### Crystals that contain cobalt: Fermi velocity and degree of spin polarisation near the Fermi level

Here we look at 8 crystals that contain cobalt. Their Fermi velocity and degree of spin polarisation near the Fermi level were calculated with PW91, using SIESTA, and are given in the table. The geometries were relaxed first, using PBE, and then kept fixed for these calculations. Only the mean atomic mass is not a calculated result here. It follows from the formula alone.

| crystal | structure | mean Fermi velocity (×10⁵ m/s) | degree of spin polarisation (%) | mean atomic mass (u) |
|---|---|---|---|---|
| AlCoCu | half-Heusler | 2.5 | 50 | 49.8 |
| TiMnCo2 | Heusler | 3.1 | 65 | 55.2 |
| TiCoCu2 | Pmmm | 3.2 | 21 | 58.5 |
| Mn2CoPd | P4/mmm | 3.5 | 65 | 68.8 |
| Fe2CoPd | P4/mmm | 3.6 | 56 | 69.3 |
| FeCoPd2 | Pmmm | 2.7 | 73 | 81.9 |
| CoPdRu2 | P4/mmm | 3.3 | 6 | 91.9 |
| GaCoW2 | Heusler | 3.4 | 47 | 124.1 |

FeCoPd2 comes out with the highest degree of spin polarisation near the Fermi level in the table, 73 %, while CoPdRu2 has the lowest, 6 %. In this table we could not see any clear relation between the mean atomic mass and the degree of spin polarisation near the Fermi level.